## Table of distance to the site's neighbours and change in volume per atom for tungsten-doped crystals that contain selenium

The table lists the calculated distance to the site's neighbours and change in volume per atom of 6 tungsten-doped crystals that contain selenium. All values were obtained with PBEsol in the unnamed plane-wave code.

```
crystal,crystal structure,defect,mean distance to neighbours (Å),change in volume (%)
GaCuSe2,I-42d,"W-doped, cell of 32 atoms",2.415,0.4
InCuSe2,I-42d,"W-doped, cell of 40 atoms",2.414,-0.8
Cu3SbSe4,I-42m,"W-doped, cell of 32 atoms",2.374,-1.5
Cu3BiSe4,I-42m,"W-doped, cell of 32 atoms",2.374,-2.1
Cu2ZnSnSe4,I-4,"W-doped, cell of 40 atoms",2.418,-1.0
MgSe,zinc blende,"W-doped, cell of 54 atoms",2.540,-0.2
```

Crystals with a larger distance to the site's neighbours tend to have a larger change in volume per atom. The tendency does not hold for W-doped Cu2ZnSnSe4 compared with W-doped GaCuSe2. Although the distance to the site's neighbours of W-doped Cu2ZnSnSe4 is larger, at 2.418 Å against 2.415 Å, its change in volume per atom of -1.0 % is smaller than the 0.4 % of W-doped GaCuSe2. The change in volume per atom is largest for W-doped GaCuSe2, at 0.4 %, and smallest for W-doped Cu3BiSe4, at -2.1 %.